## Calculated transverse speed of sound, mean nearest-neighbour distance and elastic constant C44 of crystals with the half-Heusler structure

The following table holds calculated transverse speed of sound, mean nearest-neighbour distance and elastic constant C44 for 14 crystals with the half-Heusler structure. The calculations used MACE-MPA-0 and were run in MACE.

```
crystal  transverse speed of sound (km/s)  mean nearest-neighbour distance (Å)  C44 (GPa)
GdNiBi                              2.170                                2.831      39.36
HfPtSi                              2.307                                2.636      71.60
TaFeSb                              2.426                                2.557      54.42
ScNiSb                              3.183                                2.646      66.38
VRuSi                               3.012                                2.494      59.15
TiRuTe                              2.536                                2.669      52.12
YPdBi                               1.874                                2.915      27.82
NiMoSi                              2.647                                2.422      46.80
LiAgTe                              1.548                                2.871      17.71
LiInGe                              2.084                                2.758      24.33
LiZnP                               3.505                                2.492      45.61
PtRhSi                              2.543                                2.449      56.99
DyPtBi                              1.699                                2.910      31.79
TiFeTe                              2.727                                2.516      50.27
```

The mean nearest-neighbour distance and the transverse speed of sound mostly move in opposite directions: crystals with a larger mean nearest-neighbour distance usually show a lower transverse speed of sound. ScNiSb and PtRhSi go against this tendency: ScNiSb has the larger mean nearest-neighbour distance of the two (2.646 Å against 2.449 Å), yet its transverse speed of sound, 3.183 km/s, is higher than that of PtRhSi, 2.543 km/s. Of the crystals in the table, YPdBi has the largest mean nearest-neighbour distance, 2.915 Å, and NiMoSi the smallest mean nearest-neighbour distance, 2.422 Å.